# Crystals that contain nitrogen compared by mean nearest-neighbour distance and density of states near the Fermi level

The table below holds calculated values of mean nearest-neighbour distance and density of states near the Fermi level for 14 crystals that contain nitrogen. All of them come from GFN1-xTB runs in tblite.

```
crystal           mean nearest-neighbour distance (Å)  DOS within 0.2 eV of the Fermi level (states/eV per atom)
B5As4N (R3m)                                   1.9066                                                      0.030
GaB3As2N2 (P3m1)                               1.8574                                                      0.216
BN (WC type)                                   1.8307                                                      0.332
B2AsN (R3m)                                    1.7242                                                      0.029
GaB4As2N3 (R3m)                                1.6959                                                      0.018
GaB3As2N2 (Cm)                                 1.6820                                                      0.157
B5As2N3 (R3m)                                  1.6801                                                      0.023
B4SbN3 (P3m1)                                  1.6486                                                      0.098
B4AsPN2 (P1)                                   1.6366                                                      0.212
AlB4PN4 (R3m)                                  1.6353                                                      0.046
B4SbN3 (Cm)                                    1.5668                                                      0.106
B4AsN3 (Imm2)                                  1.5341                                                      0.133
FeB3N4 (P-6m2)                                 1.5310                                                      0.139
AlB4AsN4 (Cm)                                  1.5287                                                      0.133
```

Sorting by the mean nearest-neighbour distance leaves the density of states near the Fermi level without any clear pattern.